Volume per atom and density of crystals of space group P4mm that contain hydrogen

For this exercise I calculated the volume per atom and density of 16 crystals of space group P4mm that contain hydrogen with PBE, running VASP, and collected the results in the table below. The mean atomic mass in the table is not a result of the calculations. It follows from the formula alone.

```
crystal,mean atomic mass (u),volume per atom (Å³),density (g/cm³)
Sr3Zn2H,66,36.7,3.0
Na2H,16,22.8,1.1
Bi3H8,58,18.2,5.3
KSiH,23,17.8,2.1
Sn2H3Br,53,17.2,5.2
Al5H,23,17.1,2.2
Rb2ZrH4,38,16.7,3.8
PrRh3H,90,14.5,10.3
AlH6,5,13.3,0.6
Mo2H5,28,12.3,3.8
TiH3Br,26,12.0,3.6
Pt2H5,56,9.3,10.1
OsH2,64,8.8,12.2
HfH5,31,8.7,5.9
HfH3F,40,8.5,7.9
Hf2H5,52,8.3,10.3
```

The highest density in the table belongs to OsH2 (12.2 g/cm³), the lowest to AlH6 (0.6 g/cm³). Crystals with a higher density mostly have a higher mean atomic mass as well. There are exceptions, such as HfH5 and Sr3Zn2H: HfH5 has the higher density (5.9 g/cm³ against 3.0 g/cm³), yet its mean atomic mass is lower (31 u against 66 u). The atoms in Sr3Zn2H are heavier than those in HfH5, yet Sr3Zn2H is less dense. The larger volume per atom accounts for this: 36.7 Å³ against 8.7 Å³, and density is simply mean atomic mass over volume per atom. Keep in mind that PBE tends to give slightly larger volumes than measured, so the densities here are slightly too low.